**Lattice parameter b, maximum zone-centre phonon frequency without LO shift, mean nearest-neighbour distance and bulk modulus for a set of crystals of space group Ama2**

This table contains 10 crystals of space group Ama2 and their lattice parameter b, maximum zone-centre phonon frequency without LO shift, mean nearest-neighbour distance and bulk modulus, each calculated with PET-OMat-S in UPET 0.3.1.

<table>
<tr><th>crystal</th><th>b (Å)</th><th>max. phonon at Γ, no LO shift (cm⁻¹)</th><th>mean nearest-neighbour distance (Å)</th><th>bulk modulus (GPa)</th></tr>
<tr><td>CuAgHgGeTe4</td><td>8.89</td><td>179.3</td><td>2.6450</td><td>39.7</td></tr>
<tr><td>NiRe2Sn</td><td>9.75</td><td>231.8</td><td>2.5786</td><td>208.1</td></tr>
<tr><td>NbV2In</td><td>6.88</td><td>243.4</td><td>2.6269</td><td>139.0</td></tr>
<tr><td>TaW3</td><td>7.27</td><td>245.9</td><td>2.6385</td><td>257.3</td></tr>
<tr><td>MnFeNiPd</td><td>9.02</td><td>263.6</td><td>2.5688</td><td>150.2</td></tr>
<tr><td>Mn2RuGe</td><td>8.42</td><td>282.1</td><td>2.4776</td><td>181.6</td></tr>
<tr><td>Mn2FeGe</td><td>8.75</td><td>299.4</td><td>2.4875</td><td>127.1</td></tr>
<tr><td>HfMnZn</td><td>8.72</td><td>319.2</td><td>2.5293</td><td>133.2</td></tr>
<tr><td>NbV2Al</td><td>6.99</td><td>330.9</td><td>2.5120</td><td>147.3</td></tr>
<tr><td>TaMnZn</td><td>8.48</td><td>363.9</td><td>2.4669</td><td>170.2</td></tr>
</table>

Of the crystals listed, TaMnZn has the highest maximum zone-centre phonon frequency without LO shift (363.9 cm⁻¹) and CuAgHgGeTe4 the lowest maximum zone-centre phonon frequency without LO shift (179.3 cm⁻¹). The mean nearest-neighbour distance is mostly smaller where the maximum zone-centre phonon frequency without LO shift is higher, though not in every case. The tendency does not hold for TaW3 and NiRe2Sn. Although TaW3 has the higher maximum zone-centre phonon frequency without LO shift, 245.9 cm⁻¹ compared with 231.8 cm⁻¹, its mean nearest-neighbour distance of 2.6385 Å is larger than the 2.5786 Å of NiRe2Sn. Averaged over the 5 crystals that contain manganese, the maximum zone-centre phonon frequency without LO shift is 305.6 cm⁻¹, against 246.3 cm⁻¹ for the rest.